# Density of states near the Fermi level and Fermi velocity of crystals that contain tungsten

We calculate the density of states near the Fermi level and Fermi velocity of 12 crystals that contain tungsten. We use r2SCAN and run the calculations in GPAW. The table below shows the results. The geometries are those relaxed with PBE, not with the method used for the values. The column of mean atomic mass needs no calculation. The formula determines it.

| crystal | DOS within 0.2 eV of the Fermi level (states/eV per atom) | mean Fermi velocity (×10⁵ m/s) | mean atomic mass (u) |
|---|---|---|---|
| WN (WC type) | 0.51 | 7.11 | 99 |
| WP (WC type) | 0.37 | 6.92 | 107 |
| TaW (CsCl type) | 0.73 | 6.79 | 182 |
| TaW (Cmmm) | 0.76 | 6.27 | 182 |
| NbW (Cmme) | 0.64 | 5.94 | 138 |
| AlCuWMo (F-43m) | 0.49 | 5.55 | 93 |
| VW (Cmmm) | 0.90 | 4.89 | 117 |
| RuWN2 (P3m1) | 0.59 | 3.70 | 78 |
| AlNiWMo (F-43m) | 0.77 | 3.19 | 91 |
| VWCO (P3m1) | 0.80 | 2.07 | 66 |
| TaWCO (P3m1) | 0.77 | 2.05 | 98 |
| NbWCO (P3m1) | 0.81 | 2.03 | 76 |

WN has the highest Fermi velocity in the table, at 7.11 ×10⁵ m/s. NbWCO has the lowest, at 2.03 ×10⁵ m/s. As a rule, a higher mean atomic mass comes with a higher Fermi velocity. The rule is a tendency, not a law. WN has a mean atomic mass of 99 u and a Fermi velocity of 7.11 ×10⁵ m/s. TaW (Cmmm) has a higher mean atomic mass, 182 u. Its Fermi velocity, 6.27 ×10⁵ m/s, is nonetheless lower. This pair goes against the trend. Go down the group in the series VWCO 2.07 ×10⁵ m/s, NbWCO 2.03 ×10⁵ m/s, TaWCO 2.05 ×10⁵ m/s. The Fermi velocity goes up and down. WN and TaWCO match closely in mean atomic mass, at 99 u and 98 u. In Fermi velocity they differ clearly, with 7.11 ×10⁵ m/s and 2.05 ×10⁵ m/s. The mean Fermi velocity is 2.05 ×10⁵ m/s for the 3 crystals that contain oxygen and 5.60 ×10⁵ m/s for all others.